Calculated outward shift of the neighbours and maximum shift of a host atom of point defects in crystals that contain antimony

Here we have 9 point defects in crystals that contain antimony. For each one, the outward shift of the neighbours and maximum shift of a host atom were calculated with PBE+D4 in CP2K 2026.2.

| crystal | crystal structure | defect | mean outward shift of neighbours (Å) | max. shift of a host atom (Å) |
|---|---|---|---|---|
| Bi3SbSe6 | – | Bi-on-Se antisite (site 6 of 6), sheet, cell of 20 atoms | −0.032 | 0.09 |
| BiSb3Te6 | Cm | Bi-on-Te antisite (site 2 of 6), cell of 30 atoms | −0.042 | 0.09 |
| LiSbSe2 | R-3m | Sb vacancy, cell of 27 atoms | 0.049 | 0.14 |
| AlGaIn2Sb4 | P3m1 | Sb-on-Ga antisite, cell of 32 atoms | 0.225 | 0.27 |
| InSb3S6 | R3m | S-on-Sb antisite (site 2 of 3), cell of 30 atoms | −0.041 | 0.30 |
| AlGa2Sb3 | P3m1 | Ga vacancy (site 1 of 2), cell of 23 atoms | −0.339 | 0.37 |
| Al3Ga3Sb5P | P3m1 | Al vacancy (site 2 of 3), cell of 35 atoms | −0.390 | 0.46 |
| AlIn3SbN3 | Pmm2 | Al-on-Sb antisite, cell of 32 atoms | −0.086 | 0.47 |
| AlGaInSb3 | P3m1 | Al vacancy, cell of 23 atoms | −0.478 | 1.88 |

In the table, the Sb-on-Ga antisite in AlGaIn2Sb4 has the largest outward shift of the neighbours. That value is 0.225 Å. At the other end sits the Al vacancy in AlGaInSb3, with −0.478 Å. Put the maximum shift of a host atom next to the outward shift of the neighbours. Where the maximum shift of a host atom is larger, the outward shift of the neighbours is mostly smaller.

Not every pair follows this. For the Sb-on-Ga antisite in AlGaIn2Sb4, the maximum shift of a host atom is 0.27 Å, above the 0.09 Å of the Bi-on-Te antisite in BiSb3Te6. But the outward shift of the neighbours of the Sb-on-Ga antisite in AlGaIn2Sb4 is 0.225 Å, which is larger than the −0.042 Å of the Bi-on-Te antisite in BiSb3Te6. Now split the table. 4 crystals contain gallium. Their mean outward shift of the neighbours is −0.245 Å. The others average −0.030 Å.